Listed are 12 crystals that contain vanadium together with their density, mean nearest-neighbour distance and formation energy. The numbers come from calculations with rSCAN, run in GPAW. No calculation is behind the mean atomic mass. It is fixed by the composition given in the formula.

| crystal | density (g/cm³) | mean nearest-neighbour distance (Å) | mean atomic mass (u) | formation energy (eV/atom) |
|---|---|---|---|---|
| VWGe4 (Pmc2_1) | 9.46 | 2.568 | 88 | -0.0272 |
| VGa2 (P6_422) | 7.09 | 2.560 | 63 | -0.0525 |
| VMoGe4 (Pmc2_1) | 7.88 | 2.570 | 73 | -0.1303 |
| VMo (CsCl type) | 8.54 | 2.647 | 73 | -0.1345 |
| VSi2 (I4/mmm) | 4.68 | 2.553 | 36 | -0.3677 |
| VNiSi (half-Heusler) | 5.65 | 2.360 | 46 | -0.3731 |
| VRe (CsCl type) | 14.25 | 2.618 | 119 | -0.4133 |
| V2GeC (R3m) | 6.62 | 2.172 | 47 | -0.5308 |
| V2GeC (P6_3/mmc) | 6.60 | 2.177 | 47 | -0.5663 |
| VC (rock salt) | 5.86 | 2.074 | 31 | -0.5694 |
| VW2N3 (P-6m2) | 13.20 | 2.136 | 77 | -0.6203 |
| Ta2VN3 (P-6m2) | 12.48 | 2.161 | 76 | -1.2966 |

Of all entries, VWGe4 has the highest formation energy (-0.0272 eV/atom) and Ta2VN3 has the lowest formation energy (-1.2966 eV/atom). The formation energy mostly follows the mean nearest-neighbour distance. Crystals whose mean nearest-neighbour distance is larger generally show a higher formation energy. A case that breaks the pattern is VMo. Its mean nearest-neighbour distance of 2.647 Å is larger than the 2.568 Å of VWGe4, and yet its formation energy, at -0.1345 eV/atom, is lower than the -0.0272 eV/atom of VWGe4. There is also an exception in VRe relative to VGa2. Its mean nearest-neighbour distance of 2.618 Å is larger than the 2.560 Å of VGa2, but its formation energy of -0.4133 eV/atom is lower than VGa2's -0.0525 eV/atom. V2GeC (R3m) and Ta2VN3 are almost equal in mean nearest-neighbour distance, at 2.172 Å and 2.161 Å. In formation energy they are clearly apart, at -0.5308 eV/atom and -1.2966 eV/atom.